The following table covers 16 crystals of space group Pmn2_1. It shows their calculated Young's modulus, bulk modulus and mean nearest-neighbour distance, obtained with SevenNet-l3i5 in SevenNet. Unlike the other columns, the mean atomic mass was not computed. It is simply read off from the formula.

<table>
<tr><th>crystal</th><th>Young's modulus (GPa)</th><th>mean atomic mass (u)</th><th>bulk modulus (GPa)</th><th>mean nearest-neighbour distance (Å)</th></tr>
<tr><td>SrCaH4</td><td>61.13</td><td>21.96</td><td>42.6</td><td>2.3518</td></tr>
<tr><td>MgZnO2</td><td>112.93</td><td>30.42</td><td>121.7</td><td>1.9934</td></tr>
<tr><td>MnCoB2</td><td>275.57</td><td>33.87</td><td>270.0</td><td>1.9694</td></tr>
<tr><td>ZrNbO4</td><td>173.54</td><td>41.35</td><td>199.1</td><td>2.0594</td></tr>
<tr><td>Zr2SO3</td><td>134.39</td><td>43.75</td><td>160.4</td><td>2.2555</td></tr>
<tr><td>TiWO5</td><td>142.88</td><td>44.53</td><td>144.2</td><td>1.8399</td></tr>
<tr><td>ZrTiSi2</td><td>194.52</td><td>48.82</td><td>143.0</td><td>2.5480</td></tr>
<tr><td>TiMoSi2</td><td>168.04</td><td>50.00</td><td>169.7</td><td>2.5104</td></tr>
<tr><td>NiPdSi2</td><td>100.43</td><td>55.32</td><td>157.7</td><td>2.3495</td></tr>
<tr><td>MnCdS2</td><td>34.75</td><td>57.87</td><td>57.6</td><td>2.4512</td></tr>
<tr><td>FeTeS</td><td>133.89</td><td>71.83</td><td>137.1</td><td>2.3512</td></tr>
<tr><td>TiPtSi2</td><td>130.28</td><td>74.78</td><td>151.7</td><td>2.5308</td></tr>
<tr><td>NiPdGe2</td><td>84.63</td><td>77.59</td><td>131.5</td><td>2.4316</td></tr>
<tr><td>GaAlSb2</td><td>44.02</td><td>85.06</td><td>35.6</td><td>2.6789</td></tr>
<tr><td>LaAlNiSb</td><td>71.70</td><td>86.59</td><td>65.4</td><td>2.6857</td></tr>
<tr><td>PdPtGe2</td><td>69.53</td><td>111.69</td><td>120.7</td><td>2.5076</td></tr>
</table>

Sorting the rows by bulk modulus reveals a pattern. Crystals whose bulk modulus is higher tend to have a Young's modulus that is higher, though not in every case. The tendency does not hold everywhere. Take Zr2SO3 and ZrTiSi2. The bulk modulus of Zr2SO3 is 160.4 GPa and that of ZrTiSi2 is 143.0 GPa, so Zr2SO3 has the higher bulk modulus. Even so, the Young's modulus of Zr2SO3 is lower than that of ZrTiSi2, 134.39 GPa compared with 194.52 GPa.